In this exercise we look at 10 crystals that contain cobalt. For each one, the maximum zone-centre phonon frequency without LO shift, bulk modulus, Young's modulus and minimum optical phonon frequency were calculated with PET-OMat-S, using UPET.

| crystal | structure | max. phonon at Γ, no LO shift (cm⁻¹) | bulk modulus (GPa) | Young's modulus (GPa) | min. optical phonon at Γ (cm⁻¹) |
|---|---|---|---|---|---|
| LaGdCo4 | F-43m | 217 | 94.28 | 23 | 87 |
| Co6Ru | C2/m | 236 | 155.30 | 233 | 136 |
| Co3Pd | Pmmm | 243 | 168.03 | 214 | 116 |
| Fe2CoNi2Pt5 | P4mm | 246 | 151.56 | 219 | 43 |
| InCoNi | P6_3/mmc | 250 | 134.68 | 87 | -79 |
| TiNbCo6 | P4/mmm | 270 | 199.17 | 263 | 157 |
| MnAl5Co2AuPt | Pm | 359 | 139.35 | 142 | 61 |
| Al5Co2Ni3 | Cmmm | 361 | 163.42 | 192 | 53 |
| FeCo2PtB4 | Pm | 673 | 283.32 | 287 | 122 |
| CoHS2 | Cmcm | 1119 | 95.36 | 93 | -822 |

The minimum optical phonon frequency ranges from -822 cm⁻¹ for CoHS2 up to 157 cm⁻¹ for TiNbCo6. Now compare Young's modulus with minimum optical phonon frequency. On the whole, the crystals with a higher Young's modulus are also the ones whose minimum optical phonon frequency is higher. An exception appears with Fe2CoNi2Pt5 and LaGdCo4. Although Fe2CoNi2Pt5 has the higher Young's modulus (219 GPa against 23 GPa), its minimum optical phonon frequency of 43 cm⁻¹ is lower than the 87 cm⁻¹ of LaGdCo4. Before going on, check the phonon frequencies for negative values. A negative value here means the frequency is imaginary, and that in turn means the structure is not stable in this form.